Using VASP with rev-vdW-DF2, the density of states near the Fermi level and net spin moment per atom were calculated for 8 films with (001) faces, and the results are gathered in the table. Before these calculations, all structures were relaxed with PBEsol.

| crystal | crystal structure | film | DOS within 0.2 eV of the Fermi level (states/eV per atom) | net moment per atom (μB) |
|---|---|---|---|---|
| FeB(001) | Pnma | 9.9 Å | 0.7 | 0.76 |
| CoNi(001) | Fd-3m | 5.2 Å | 1.5 | 1.23 |
| Co(001) | fcc | 8.7 Å | 1.2 | 1.67 |
| MnAs(001) | Pnma | 11.9 Å | 0.7 | 0.96 |
| MnB(001) | Pnma | 6.1 Å | 0.8 | 0.75 |
| Co3Ni2Pt(001) | – | 10 Å, Co at the surface | 1.3 | 1.18 |
| Co2Cu(001) | P2/m | 12.1 Å | 1.1 | 1.09 |
| CrB(001) | Cmcm | 4.3 Å | 0.8 | 0.30 |

The density of states near the Fermi level and the net spin moment per atom tend to rise together, with a higher density of states near the Fermi level generally accompanied by a larger net spin moment per atom. Not every crystal follows this pattern. Compare MnB(001) and MnAs(001), whose density of states near the Fermi level values are 0.8 states/eV per atom and 0.7 states/eV per atom, respectively. Although the density of states near the Fermi level of MnB(001) is higher, its net spin moment per atom (0.75 μB) is smaller than that of MnAs(001) (0.96 μB).